# Point defects in crystals that contain palladium: defect formation energy and density of states near the Fermi level

Using Quantum ESPRESSO 7.5 at the PBEsol level, we calculated the defect formation energy and density of states near the Fermi level of 16 point defects in crystals that contain palladium. The values are listed below.

| crystal | crystal structure | defect | defect formation energy (eV) | DOS within 0.4 eV of the Fermi level (states/eV per atom) |
|---|---|---|---|---|
| LiPd2Ge | Heusler | Ge-on-Pd antisite, cell of 32 atoms | 1.3 | 0.39 |
| Y3Pd4 | R-3 | Y-on-Pd antisite (site 2 of 3), cell of 28 atoms | 3.4 | 0.57 |
| PdF3 | R-3c | F vacancy, cell of 31 atoms | 0.9 | 0.55 |
| Ti2ZnPd | P4/mmm | Pd-on-Zn antisite, +2% biaxial strain in the (001) plane, cell of 32 atoms | −0.5 | 1.18 |
| TiPdSi2 | Pmn2_1 | Ti-on-Si antisite (next to 4 Pd, 4 Si and 3 Ti), cell of 32 atoms | −0.3 | 0.50 |
| PdSbSe | P2_13 | Pd-on-Se antisite, cell of 24 atoms | 1.3 | 0.43 |
| PdPtSi | I-4m2 | Pd-on-Pt antisite, cell of 24 atoms | 0.2 | 0.42 |
| PdPt7Si7Ge | Pm | Ge-on-Pt antisite (site 3 of 5), cell of 32 atoms | 3.1 | 0.29 |
| ZnPd | P4/mmm | Zn-on-Pd antisite, cell of 32 atoms | 0.2 | 0.29 |
| Al3Pd2 | P-3m1 | O interstitial, cell of 31 atoms | −1.8 | 0.24 |
| Pd2Si | I4/mmm | Si-on-Pd antisite, +1.5% biaxial strain in the (001) plane, cell of 24 atoms | 0.8 | 0.45 |
| Li4Pd3Pt3B2 | P2_1 | Li-on-Pt antisite (site 1 of 3), cell of 24 atoms | 0.3 | 0.29 |
| Au3Pd | Cu3Au type | B interstitial, cell of 33 atoms | 0.4 | 0.31 |
| AlPd | CsCl type | Pd vacancy, cell of 31 atoms | 0.1 | 0.32 |
| AgPd2Sn2 | P3m1 | Sn-on-Pd antisite (next to 3 Ag, 3 Pd and 5 Sn), cell of 30 atoms | 2.4 | 0.33 |
| NiPdSi4 | R-3m | Ni-on-Si antisite (10-fold site), cell of 24 atoms | −0.6 | 0.30 |

In this table there is no clear relation between the density of states near the Fermi level and the defect formation energy.

We treat the defects as neutral and give their energies for exchange of atoms with the pure elements.